Crystals of space group P3m1: elastic constant C13, minimum optical phonon frequency and shear modulus

Calculated values (MACE-MPA-0, MACE 0.3.16) of the elastic constant C13, minimum optical phonon frequency and shear modulus are tabulated for 11 crystals of space group P3m1.

```
crystal      C13 (GPa)  min. optical phonon at Γ (cm⁻¹)  shear modulus (GPa)
TiVCN           158.96                              206                  146
CoNiRu2         121.72                              113                  124
HfCr5CN5        202.10                               73                  121
Al3CoNiIr       115.01                              139                   77
NiCuPt          114.89                               81                   72
Pt3Ir5Si4       181.92                               56                   63
TiMnSbAs         54.14                              132                   48
Ga4In4As5P3      33.09                               25                   27
MgSnPbTe3        30.57                               42                   21
Zn4Te2SeS        27.89                               31                   20
Mg2Mn4SeS5       35.92                               34                   15
```

The elastic constant C13 of HfCr5CN5, 202.10 GPa, is the highest elastic constant C13 in the table. At the other end stands Zn4Te2SeS with 27.89 GPa. Where the elastic constant C13 is higher, the shear modulus is mostly higher too.

Against the tendency, the shear modulus of HfCr5CN5 is lower than that of TiVCN (121 GPa against 146 GPa), although HfCr5CN5 has the higher elastic constant C13 (202.10 GPa against 158.96 GPa). An exception is also observed between Pt3Ir5Si4 and CoNiRu2. With elastic constant C13 values of 181.92 GPa and 121.72 GPa, the higher elastic constant C13 belongs to Pt3Ir5Si4. However, the shear modulus of Pt3Ir5Si4 (63 GPa) is lower than that of CoNiRu2 (124 GPa).